The table below collects the calculated mean nearest-neighbour distance and density of 10 crystals of space group Pm-3m, obtained with SevenNet-l3i5+D3(BJ) in SevenNet 0.13.0. As for the mean atomic mass, it follows from the formula and involves no calculation.

```
crystal,mean nearest-neighbour distance (Å),density (g/cm³),mean atomic mass (u)
Ba7CaPb8O24,2.331,7.87,76
MgZn3O4,2.142,6.01,36
Ba7CaZr8O24,2.281,5.84,53
Na3AuO,2.453,5.03,56
Mg3ZnO4,2.118,4.42,25
Sr4Se3S,3.083,4.39,77
Sr4SeS3,3.025,3.94,66
Mg4Se3S,2.682,3.94,46
SrMg3O4,2.283,3.92,28
Na3AgO,2.518,3.18,39
```

Between Mg3ZnO4 and Sr4Se3S lies the full spread in mean nearest-neighbour distance, from 2.118 Å to 3.083 Å. Crystals with a higher mean atomic mass mostly have a larger mean nearest-neighbour distance as well. An exception appears with Ba7CaPb8O24 and Mg4Se3S. Although Ba7CaPb8O24 has the higher mean atomic mass (76 u against 46 u), its mean nearest-neighbour distance of 2.331 Å is smaller than the 2.682 Å of Mg4Se3S. A further exception is found for Ba7CaZr8O24 and Na3AgO. Ba7CaZr8O24 has the higher mean atomic mass (53 u against 39 u), yet its mean nearest-neighbour distance of 2.281 Å is smaller than the 2.518 Å of Na3AgO. Similar in mean atomic mass (76 u and 77 u), the crystals Ba7CaPb8O24 and Sr4Se3S nonetheless differ markedly in mean nearest-neighbour distance, at 2.331 Å and 3.083 Å.